### Computed net spin moment per atom, degree of spin polarisation near the Fermi level and mean nearest-neighbour distance for crystals that contain cobalt

The table lists the net spin moment per atom, degree of spin polarisation near the Fermi level and mean nearest-neighbour distance of 18 crystals that contain cobalt, calculated with PBE in VASP.

| crystal | structure | net moment per atom (μB) | degree of spin polarisation (%) | mean nearest-neighbour distance (Å) |
|---|---|---|---|---|
| Fe2Co3Ni2Pd | Pmm2 | 1.51 | 59.05 | 2.500 |
| Co2Cu | C2/m | 1.06 | 62.38 | 2.451 |
| Fe5Co4Ni | P4/mmm | 2.17 | 67.71 | 2.460 |
| Al5Co2PtRu2 | P4mm | 0.03 | 4.58 | 2.538 |
| MnCo2RuPb2 | P-3m1 | 0.93 | 19.21 | 2.674 |
| GdCo2Ge2 | I4/mmm | 1.42 | 8.14 | 2.492 |
| MnTl2CoBr6 | P-3m1 | 0.78 | 61.80 | 2.784 |
| Ti2Co2SiGe | P-6m2 | 0.44 | 51.12 | 2.490 |
| SrCo2CO | Fmmm | 0.03 | 2.39 | 2.028 |
| TiTaCo | P3m1 | 0.22 | 20.76 | 2.612 |
| Fe6Co | C2/m | 2.31 | 22.84 | 2.455 |
| LaCo2As2 | I4/mmm | 0.33 | 3.61 | 2.521 |
| CoAg2Sn | Pmm2 | 0.37 | 56.12 | 2.714 |
| Co2PdPt | P4/mmm | 1.14 | 71.94 | 2.659 |
| Fe2Co3Ag3 | Pmmm | 1.34 | 65.20 | 2.605 |
| CoRu | P3m1 | 0.60 | 7.83 | 2.524 |
| Co3Mo | Cu3Au type | 0.19 | 10.90 | 2.536 |
| CoRu2Mo | P-6m2 | 0.37 | 0.87 | 2.607 |

Of all entries, MnTl2CoBr6 reaches the largest mean nearest-neighbour distance (2.784 Å), while SrCo2CO shows the smallest (2.028 Å). We find no clear link between the mean nearest-neighbour distance and the net spin moment per atom in this set. Fe2Co3Ag3 and CoRu2Mo have nearly the same mean nearest-neighbour distance (2.605 Å and 2.607 Å) but clearly different values of the net spin moment per atom (1.34 μB and 0.37 μB).